**Table of Young's modulus and Debye temperature for crystals that contain ruthenium**

The following table holds calculated Young's modulus and Debye temperature for 6 crystals that contain ruthenium. We run all calculations with PET-OMAD-S in UPET.

| crystal | structure | Young's modulus (GPa) | elastic Debye temperature (K) |
|---|---|---|---|
| RhRu | P4/mmm | 491.2 | 552.5 |
| Al8Ru3Os | Immm | 273.7 | 542.5 |
| NiRu | P4/mmm | 329.0 | 491.1 |
| ScTiRu2 | P4/mmm | 189.9 | 401.2 |
| ScZrRu2 | P4/mmm | 186.7 | 377.6 |
| ScHfRu2 | P4/mmm | 192.1 | 341.5 |

Crystals with a higher Young's modulus mostly have a higher Debye temperature as well. One departure is seen for NiRu, whose Young's modulus of 329.0 GPa is higher than the 273.7 GPa of Al8Ru3Os, while its Debye temperature of 491.1 K is lower than the 542.5 K of Al8Ru3Os. A mean Young's modulus of 189.6 GPa holds for the 3 crystals that contain scandium, against 364.6 GPa for the remaining ones.